Calculated Fermi velocity and density of states near the Fermi level of crystals that contain silver

We calculated the Fermi velocity and density of states near the Fermi level of 6 crystals that contain silver with PBEsol in PySCF and give the results in the table. Structural relaxation was done first, with PBE, and the calculations here were run on the resulting structures. The mean atomic mass is read off the formula, so it does not depend on the calculations.

| crystal | structure | mean Fermi velocity (×10⁵ m/s) | DOS within 0.2 eV of the Fermi level (states/eV per atom) | mean atomic mass (u) |
|---|---|---|---|---|
| GdAgHgPt | F-43m | 7.082 | 0.502 | 165.2 |
| Ni3Ag | Fm-3m | 1.810 | 1.589 | 71.0 |
| ZnAg | CsCl type | 14.093 | 0.249 | 86.6 |
| InAgSn | P3m1 | 9.881 | 0.434 | 113.8 |
| CdAg2 | Immm | 13.131 | 0.297 | 109.4 |
| LiAg2 | P-3m1 | 11.064 | 0.285 | 74.2 |

Of the crystals in the table, ZnAg has the highest Fermi velocity, 14.093 ×10⁵ m/s, and Ni3Ag the lowest, 1.810 ×10⁵ m/s. Sorting by density of states near the Fermi level roughly sorts by Fermi velocity as well, but in the opposite direction. CdAg2 and LiAg2 go the other way. Although the density of states near the Fermi level of CdAg2 is higher (0.297 states/eV per atom versus 0.285 states/eV per atom), its Fermi velocity of 13.131 ×10⁵ m/s is higher than the 11.064 ×10⁵ m/s found for LiAg2.